## Maximum gap near the Fermi level and defect formation energy of point defects in crystals that contain lead

For 8 point defects in crystals that contain lead I calculated the maximum gap near the Fermi level and defect formation energy with PBE, using VASP 6.6.1, and collected the results below.

| crystal | crystal structure | defect | max. gap near the Fermi level (eV) | defect formation energy (eV) |
|---|---|---|---|---|
| BaTi2PbO6 | Imm2 | Ti vacancy, cell of 29 atoms | 1.285 | 12.33 |
| La2SnPbO6 | R-3 | La vacancy, cell of 29 atoms | 1.524 | 9.31 |
| Ca3PbF8 | Pm-3m | Pb-on-Ca antisite, cell of 24 atoms | 4.644 | 4.78 |
| ScNbPb2O6 | Amm2 | O vacancy (next to 2 Sc), cell of 29 atoms | 1.656 | 4.71 |
| PbSbBrO2 | I4mm | Br vacancy, cell of 24 atoms | 1.364 | 2.35 |
| Pb3Se2S | Immm | Se-on-Pb antisite (site 2 of 2), cell of 30 atoms | 0.289 | 2.12 |
| Zn3Cd2PbSe6 | Cm | Cd vacancy (site 2 of 2), cell of 35 atoms | 0.782 | 2.12 |
| ZrTiPb2O6 | Imm2 | Zr-on-Ti antisite, cell of 40 atoms | 2.649 | -0.79 |

- The largest maximum gap near the Fermi level belongs to the Pb-on-Ca antisite in Ca3PbF8 (4.644 eV), the smallest to the Se-on-Pb antisite in Pb3Se2S (0.289 eV).
- Defect formation energy and maximum gap near the Fermi level don't follow each other in any obvious way here.
- A similar defect formation energy doesn't mean a similar maximum gap near the Fermi level. The Pb-on-Ca antisite in Ca3PbF8 has 4.78 eV and the O vacancy in ScNbPb2O6 has 4.71 eV, but their maximum gap near the Fermi level comes out at 4.644 eV and 1.656 eV.

Defect energies are given for neutral defects, with atoms exchanged with the pure elements.